The density, formation energy and lattice parameter a in this table belong to 8 crystals of space group P-43m that contain bismuth and result from calculations with PBE in VASP 6.6.1. You do not need a calculation for the mean atomic mass, since the formula already gives it.

| crystal | mean atomic mass (u) | density (g/cm³) | formation energy (eV/atom) | a (Å) |
|---|---|---|---|---|
| Zr4Co4BiSb3 | 98 | 8.48 | −0.68 | 6.1278 |
| Zr4Co4Bi3Sb | 112 | 9.44 | −0.52 | 6.1911 |
| Y2Mg3Bi4 | 121 | 5.30 | −0.35 | 6.9814 |
| BeBi3PS4 | 88 | 5.90 | −0.18 | 6.0726 |
| GaIn3Bi4 | 156 | 6.74 | 0.01 | 6.7536 |
| AlGa3Bi4 | 134 | 6.64 | 0.02 | 6.4476 |
| AlIn3Bi4 | 151 | 6.54 | 0.03 | 6.7439 |
| Mg3Cu3Bi4 | 110 | 6.64 | 0.13 | 6.5016 |

Of all entries, Y2Mg3Bi4 shows the largest lattice parameter a (6.9814 Å) and BeBi3PS4 the smallest (6.0726 Å). As the lattice parameter a rises, the mean atomic mass tends to rise too. Y2Mg3Bi4 does not fit this tendency: its lattice parameter a is larger than that of AlIn3Bi4 (6.9814 Å against 6.7439 Å), yet its mean atomic mass is lower, 121 u against 151 u. The densities here are likely slightly too low, since PBE usually gives volumes slightly above experiment. Calculations like these leave open whether every crystal in the list can be made, and some of them exist only on paper.